## Calculated density and band gap of crystals that contain zirconium

For 10 crystals that contain zirconium, the density and band gap were calculated with r2SCAN in VASP, and the results are collected in the table.

| crystal | structure | density (g/cm³) | band gap (eV) |
|---|---|---|---|
| Zr5HfC2N4 | Pm | 8.031 | 0.0 |
| Mg2ZrO4 | spinel | 4.222 | 5.3 |
| CaZrO3 | I4/mcm | 4.504 | 4.3 |
| ZrSnO3 | cubic perovskite | 6.010 | 2.1 |
| ZrHfCo4Si4 | Cmmm | 7.798 | 0.0 |
| Zr3HfS8 | P-4m2 | 4.744 | 1.2 |
| ZrHfSiSnO8 | Pmm2 | 6.280 | 4.2 |
| ZrAlMoN3 | I4mm | 6.910 | 0.0 |
| ZrSnPb2O6 | Cm | 8.398 | 3.1 |
| Sc4ZrHfO10 | Amm2 | 4.683 | 5.1 |

The band gap and the density broadly move in opposite directions: where the band gap is larger, the density is mostly lower. One counterexample is ZrSnPb2O6, whose band gap of 3.1 eV is larger than that of ZrAlMoN3 (0.0 eV), although its density, 8.398 g/cm³, is higher than the 6.910 g/cm³ of ZrAlMoN3. Taking the 6 crystals that contain oxygen as a group, their mean band gap is 4.0 eV. The remaining crystals average 0.3 eV.